# Crystals of four elements and their calculated band gaps

The band gaps given below for 10 crystals of four elements come from calculations with PBEsol in CP2K. The geometries used here come from earlier relaxations with r2SCAN. Unlike the other columns, the mean atomic mass comes straight from the chemical formula and was not calculated.

\begin{tabular}{lrrr}
\hline
crystal & structure & band gap (eV) & mean atomic mass (u) \\
\hline
HfTaAlC & P-3m1 & 0.00 & 99.61 \\
Al3NiCuPt & Amm2 & 0.00 & 66.38 \\
Ba2HfNbO6 & P4/mmm & 0.00 & 64.21 \\
Al3NiCuIr & Cmcm & 0.00 & 65.90 \\
GaIn2B3Sb6 & P3m1 & 0.00 & 88.53 \\
ZnCdGe4O10 & Amm2 & 1.29 & 39.27 \\
ZrHfSn2O6 & P4/mmm & 1.69 & 60.31 \\
KScHf2O6 & P4/mmm & 1.77 & 53.70 \\
Sr2LiReO6 & Fm-3m & 1.80 & 46.44 \\
Sr2HfTiO6 & Amm2 & 2.68 & 49.76 \\
\hline
\end{tabular}

Taken as a group, the 6 crystals that contain oxygen average 1.54 eV in band gap, against 0.00 eV for all other entries. There is a general tendency for the mean atomic mass to be lower where the band gap is larger. KScHf2O6 and ZnCdGe4O10 go against this tendency: with a band gap of 1.77 eV, KScHf2O6 exceeds ZnCdGe4O10 (1.29 eV) in this respect, yet its mean atomic mass, 53.70 u, is higher than that of ZnCdGe4O10, 39.27 u.